We calculated work function and density of states near the Fermi level for 16 films with (11-20) faces that contain carbon with PBE, running SIESTA 5.4.2. The values follow. Before these calculations, all structures had been relaxed with PBEsol.

| crystal | crystal structure | film | work function (eV) | DOS within 0.2 eV of the Fermi level (states/eV per atom) |
|---|---|---|---|---|
| TaSiC2(11-20) | P3m1 | 9.6 Å | 3.81 | 0.293 |
| HfTaNbC3(11-20) | P3m1 | 9.5 Å | 3.42 | 0.338 |
| Zr3VW2C6(11-20) | – | 9 Å, V at the surface | 3.03 | 0.356 |
| HfTaC2(11-20) | R-3m | 9.6 Å | 3.44 | 0.360 |
| HfTiCN(11-20) | R3m | 6.3 Å | 3.01 | 0.418 |
| SnGeSiC(11-20) | R3m | 5.6 Å | 4.66 | 0.423 |
| Ge3C(11-20) | R3m | 5.4 Å | 4.52 | 0.429 |
| TiNbCN(11-20) | R3m | 4.6 Å | 3.56 | 0.461 |
| TiWC2(11-20) | – | 8 Å, Ti at the surface | 3.92 | 0.499 |
| TaW2C3(11-20) | P-6m2 | 8.8 Å | 4.00 | 0.511 |
| ZrNbCN(11-20) | P3m1 | 6.2 Å | 2.94 | 0.523 |
| NbVCN(11-20) | P3m1 | 8.7 Å | 3.54 | 0.687 |
| V2AlC(11-20) | P6_3/mmc | 7.2 Å | 3.46 | 0.722 |
| TaWC(11-20) | P3m1 | 4.6 Å | 3.47 | 0.799 |
| Ti2InC(11-20) | P6_3/mmc | 6.2 Å | 3.13 | 0.838 |
| TiMoC(11-20) | P3m1 | 6.0 Å | 3.03 | 0.864 |

Knowing the work function of a crystal here says little about its density of states near the Fermi level. HfTaC2(11-20) and TaWC(11-20) have nearly the same work function, 3.44 eV and 3.47 eV, but clearly different densities of states near the Fermi level, 0.360 states/eV per atom and 0.799 states/eV per atom.